# Table of maximum atomic spin moment and density of states near the Fermi level for point defects in crystals that contain ruthenium

The table lists the maximum atomic spin moment and density of states near the Fermi level of 9 point defects in crystals that contain ruthenium, calculated with PBE in SIESTA. Before these calculations, all structures had been relaxed with PBEsol.

\begin{tabular}{lrrrr}
\hline
crystal & crystal structure & defect & max. spin moment of an atom (μB) & DOS within 0.4 eV of the Fermi level (states/eV per atom) \\
\hline
Sr2HfRuO6 & I4/m & Pb-doped, cell of 30 atoms & 1.3 & 0.29 \\
Co2NiRuSi8 & I4/mmm & Co-on-Si antisite, cell of 24 atoms & 0.6 & 0.42 \\
LaAl2Ru2B & P4/mmm & Mn-doped, cell of 24 atoms & 0.8 & 0.47 \\
Al4CoRu & R-3m & Co-on-Al antisite (10-fold site), cell of 24 atoms & 1.3 & 0.58 \\
BaRuO3 & cubic perovskite & Pb-doped, cell of 35 atoms & 1.0 & 0.64 \\
NiPd2RuGe2 & P-4m2 & Fe-doped, cell of 24 atoms & 2.9 & 0.66 \\
ZnRu2Si & P4/mmm & 25\% Fe & 1.5 & 0.74 \\
CoRuSi & P-62m & Sb-doped, cell of 27 atoms & 1.4 & 1.07 \\
PtRhRu2 & P3m1 & 25\% Co & 1.6 & 1.24 \\
\hline
\end{tabular}

In most cases, the crystals with the higher density of states near the Fermi level also have the larger maximum atomic spin moment. Mn-doped LaAl2Ru2B and Pb-doped Sr2HfRuO6 run against this: Mn-doped LaAl2Ru2B has the higher density of states near the Fermi level (0.47 states/eV per atom against 0.29 states/eV per atom), yet its maximum atomic spin moment is smaller (0.8 μB against 1.3 μB). PtRhRu2 with 25% Co has the highest density of states near the Fermi level, 1.24 states/eV per atom, and Pb-doped Sr2HfRuO6 the lowest, 0.29 states/eV per atom.